Computed shear modulus, mean nearest-neighbour distance, Poisson's ratio and elastic constant C11 in crystals that contain sodium

Each of the 10 crystals that contain sodium below was calculated with PET-OMAD-S in UPET 0.3.1, and the table gives the resulting shear modulus, mean nearest-neighbour distance, Poisson's ratio and elastic constant C11.

```json
[
  {"crystal": "Na2PdC2 (P-3m1)", "shear modulus (GPa)": 22, "mean nearest-neighbour distance (Å)": 1.9534, "Poisson's ratio": 0.31, "C11 (GPa)": 48},
  {"crystal": "Na2LiInP2 (P-4m2)", "shear modulus (GPa)": 25, "mean nearest-neighbour distance (Å)": 2.7077, "Poisson's ratio": 0.24, "C11 (GPa)": 86},
  {"crystal": "NaZn2 (P6/mmm)", "shear modulus (GPa)": 20, "mean nearest-neighbour distance (Å)": 2.7445, "Poisson's ratio": 0.25, "C11 (GPa)": 85},
  {"crystal": "NaScPd2 (P4/mmm)", "shear modulus (GPa)": 22, "mean nearest-neighbour distance (Å)": 2.8142, "Poisson's ratio": 0.31, "C11 (GPa)": 68},
  {"crystal": "KNaAl2Te4 (I422)", "shear modulus (GPa)": 14, "mean nearest-neighbour distance (Å)": 2.8412, "Poisson's ratio": 0.24, "C11 (GPa)": 33},
  {"crystal": "NaYSe2 (R-3m)", "shear modulus (GPa)": 25, "mean nearest-neighbour distance (Å)": 2.8855, "Poisson's ratio": 0.23, "C11 (GPa)": 84},
  {"crystal": "Na2CdSnTe4 (I-42m)", "shear modulus (GPa)": 9, "mean nearest-neighbour distance (Å)": 2.9550, "Poisson's ratio": 0.33, "C11 (GPa)": 28},
  {"crystal": "NaSrP (P-62m)", "shear modulus (GPa)": 28, "mean nearest-neighbour distance (Å)": 2.9884, "Poisson's ratio": 0.20, "C11 (GPa)": 70},
  {"crystal": "Na2AgSn (F-43m)", "shear modulus (GPa)": 16, "mean nearest-neighbour distance (Å)": 3.0360, "Poisson's ratio": 0.31, "C11 (GPa)": 47},
  {"crystal": "Cs5NaSe3 (P-62m)", "shear modulus (GPa)": 3, "mean nearest-neighbour distance (Å)": 3.2244, "Poisson's ratio": 0.38, "C11 (GPa)": 26}
]
```

Sorting by shear modulus roughly sorts by elastic constant C11 as well, in the same direction. This does not hold for NaSrP against NaZn2. With 28 GPa its shear modulus is higher than the 20 GPa of NaZn2, but its elastic constant C11 is lower: 70 GPa compared with 85 GPa. Of the crystals in the table, Na2LiInP2 has the highest elastic constant C11, 86 GPa, and Cs5NaSe3 the lowest, 26 GPa.

Whether every crystal listed here can actually be made is not something these calculations tell us. Some are known only on paper.